Calculations with PBEsol in ABINIT gave the substitution energy and gap between filled and empty levels of 12 indium-doped crystals. The table shows the results.

| crystal | crystal structure | defect | substitution energy (eV) | gap between filled and empty levels (eV) |
|---|---|---|---|---|
| AlGa3O6 | R3 | In-doped, cell of 40 atoms | 4.4 | 2.921 |
| AlGa2P3 | P3m1 | In-doped, cell of 48 atoms | 0.9 | 1.389 |
| Al2Ga3As2P3 | R3m | In-doped, cell of 30 atoms | 0.5 | 1.009 |
| AlGaAsP | R3m | In-doped, cell of 28 atoms | 0.8 | 0.983 |
| SrF2 | fluorite | In-doped, cell of 24 atoms | 6.2 | 0.148 |
| Li2SiO3 | Cmc2_1 | In-doped, cell of 36 atoms | 7.5 | 0.050 |
| SiGe | wurtzite | In-doped, cell of 36 atoms | 0.8 | 0.000 |
| TiO2 | P4_2/mnm | In-doped, +1.2% biaxial strain in the (001) plane, cell of 24 atoms | 6.4 | 0.000 |
| HfSn3O8 | P2/m | In-doped, cell of 24 atoms | 2.4 | 0.000 |
| HfSnO4 | Cmmm | In-doped, −0.8% biaxial strain in the (010) plane, cell of 24 atoms | 8.1 | 0.000 |
| ZnCdSnO4 | Imma | In-doped, cell of 28 atoms | 1.6 | 0.000 |
| BaSi2 | Pnma | In-doped, cell of 24 atoms | 0.7 | 0.000 |

Knowing the gap between filled and empty levels of a crystal here says little about its substitution energy. The mean substitution energy is 0.7 eV for the 3 crystals that contain phosphorus. It is 4.2 eV for the remaining ones.

Only neutral defects are considered. The energies are for atoms exchanged with the pure elements.